Calculations with RPBE, carried out in GPAW 26.7.0, yielded the ionisation energy and electron affinity of the 8 films with (100) faces shown in the table. The crystal structures had previously been relaxed with PBEsol.

\begin{tabular}{lrrrr}
\hline
crystal & crystal structure & film & ionisation energy (eV) & electron affinity (eV) \\
\hline
NaAlSi(100) & P4/nmm & 8.2 Å & 3.22 & 3.115 \\
Si2Sn(100) & I4\_1/amd & 8.2 Å, H-capped & 4.27 & 3.454 \\
Al3BiAs2(100) & I-4m2 & 10.4 Å & 4.30 & 4.157 \\
Sn2SeS(100) & Pmn2\_1 & 4.1 Å & 4.74 & 3.816 \\
Cd4HgTe5(100) & I-4 & 20.5 Å & 4.87 & 4.145 \\
GaInTe5(100) & I-4 & 11.9 Å & 5.26 & 4.233 \\
HfO2(100) & P4\_2/nmc & 10.7 Å & 5.50 & 1.695 \\
ZnCl2(100) & Pna2\_1 & 12.8 Å & 6.83 & 3.516 \\
\hline
\end{tabular}

Among the crystals listed, GaInTe5(100) has the largest electron affinity, at 4.233 eV, and HfO2(100) the smallest, at 1.695 eV. The electron affinity and the ionisation energy vary largely independently of each other in the table. Si2Sn(100) and ZnCl2(100) have nearly the same electron affinity (3.454 eV and 3.516 eV), but clearly different values of ionisation energy (4.27 eV and 6.83 eV).